Here we give the minimum direct gaps for 12 crystals that contain titanium. These are calculated values, obtained with G0W0@PBE in VASP. All calculations start from structures previously relaxed with PBEsol. The mean atomic mass is not a calculated result. It follows directly from the chemical formula.

| crystal | structure | minimum direct gap (eV) | mean atomic mass (u) |
|---|---|---|---|
| Ba2TiPbO6 | P4mm | 2.3 | 62.6 |
| BaTi2PbO6 | Fm-3m | 3.2 | 53.6 |
| TiGeO4 | F-43m | 7.0 | 30.7 |
| TiSnO4 | F-43m | 6.2 | 38.4 |
| PbTiO3 | R3m | 4.0 | 60.6 |
| ZrTiS4 | I-4 | 3.2 | 44.6 |
| Sr2ZrTiO6 | P4mm | 4.2 | 41.0 |
| Sr2TiO4 | I4/mmm | 4.0 | 41.0 |
| BaTiTe3 | P3m1 | 0.9 | 113.6 |
| Ti3GeO8 | P2/m | 3.1 | 28.7 |
| TiFeTe | half-Heusler | 1.5 | 77.1 |
| TiO2 | C2/m | 4.7 | 26.6 |

On the whole, the larger the minimum direct gap, the lower the mean atomic mass. Compare PbTiO3 and Ti3GeO8. The minimum direct gap of PbTiO3 (4.0 eV) is larger than that of Ti3GeO8 (3.1 eV), but the mean atomic mass of PbTiO3 (60.6 u) is higher than that of Ti3GeO8 (28.7 u). TiGeO4 has the largest minimum direct gap in the set, at 7.0 eV, while the smallest minimum direct gap belongs to BaTiTe3, at 0.9 eV. The 9 crystals that contain oxygen have a mean minimum direct gap of 4.3 eV, compared with 1.9 eV for the rest.